### Table of minimum direct gap, electron affinity and ionisation energy for films that contain magnesium

This table holds minimum direct gap, electron affinity and ionisation energy for 6 films that contain magnesium, each obtained from revPBE+D3 calculations run in GPAW 26.7.0. Before the calculations, each structure was relaxed using PBE.

```json
[
  {"crystal": "CaMgSn2O6(0001)", "crystal structure": "–", "film": "10 Å, Ca at the surface", "minimum direct gap (eV)": 2.60, "electron affinity (eV)": 0.965, "ionisation energy (eV)": 3.444},
  {"crystal": "MgCdSn2O6(0001)", "crystal structure": "–", "film": "10 Å, Cd at the surface", "minimum direct gap (eV)": 2.15, "electron affinity (eV)": 3.460, "ionisation energy (eV)": 5.608},
  {"crystal": "MgZnSe2(11-20)", "crystal structure": "P3m1", "film": "6.2 Å", "minimum direct gap (eV)": 2.46, "electron affinity (eV)": 3.385, "ionisation energy (eV)": 5.846},
  {"crystal": "MgSnO3(0001)", "crystal structure": "–", "film": "10 Å, Mg at the surface", "minimum direct gap (eV)": 3.12, "electron affinity (eV)": 2.926, "ionisation energy (eV)": 5.931},
  {"crystal": "MgCdS2(11-20)", "crystal structure": "P3m1", "film": "6.2 Å", "minimum direct gap (eV)": 2.64, "electron affinity (eV)": 3.564, "ionisation energy (eV)": 6.204},
  {"crystal": "MgZnSn2O6(0001)", "crystal structure": "–", "film": "10 Å, Zn at the surface", "minimum direct gap (eV)": 2.56, "electron affinity (eV)": 4.165, "ionisation energy (eV)": 6.725}
]
```

The ionisation energy is highest for MgZnSn2O6(0001) at 6.725 eV and lowest for CaMgSn2O6(0001) at 3.444 eV. The ionisation energy and the electron affinity tend to increase together across the table. Counterexample: MgSnO3(0001), ionisation energy 5.931 eV, electron affinity 2.926 eV, against MgCdSn2O6(0001), ionisation energy 5.608 eV, electron affinity 3.460 eV. The ionisation energy is higher for MgSnO3(0001), the electron affinity smaller.